Calculated ionisation energy and band gap of films with (11-20) faces that contain selenium

We used VASP with HSE03 to calculate the ionisation energy and band gap of 9 films with (11-20) faces that contain selenium. The table shows the values. Before these calculations, the structures were relaxed with PBE.

| crystal | crystal structure | film | ionisation energy (eV) | band gap (eV) |
|---|---|---|---|---|
| SnPbSeS(11-20) | R3m | 6.4 Å | 4.566 | 0.69 |
| TlBiSe2(11-20) | R-3m | 10.8 Å | 4.633 | 0.36 |
| SnPbSe2(11-20) | R-3m | 4.3 Å | 4.995 | 1.66 |
| Pb2SeS(11-20) | R-3m | 8.6 Å | 5.079 | 1.74 |
| Be3Se2O(11-20) | – | 11 Å, O at the surface | 5.664 | 3.94 |
| ZnCdTeSe(11-20) | P3m1 | 8.7 Å | 5.881 | 2.12 |
| HgCdSe2(11-20) | – | 9 Å, Se at the surface | 6.113 | 1.65 |
| Cd2SeS(11-20) | – | 8 Å, Se at the surface | 6.474 | 2.51 |
| BeSe(11-20) | – | 11 Å, Se at the surface | 6.528 | 3.82 |

At 3.94 eV, the band gap of Be3Se2O(11-20) is the largest in the set. The band gap of TlBiSe2(11-20) is the smallest, at 0.36 eV. There is a tendency for the band gap to increase with the ionisation energy. Compare HgCdSe2(11-20) and Pb2SeS(11-20). The ionisation energy is 6.113 eV for HgCdSe2(11-20) and 5.079 eV for Pb2SeS(11-20). The band gap of HgCdSe2(11-20), 1.65 eV, is nevertheless smaller than that of Pb2SeS(11-20), 1.74 eV.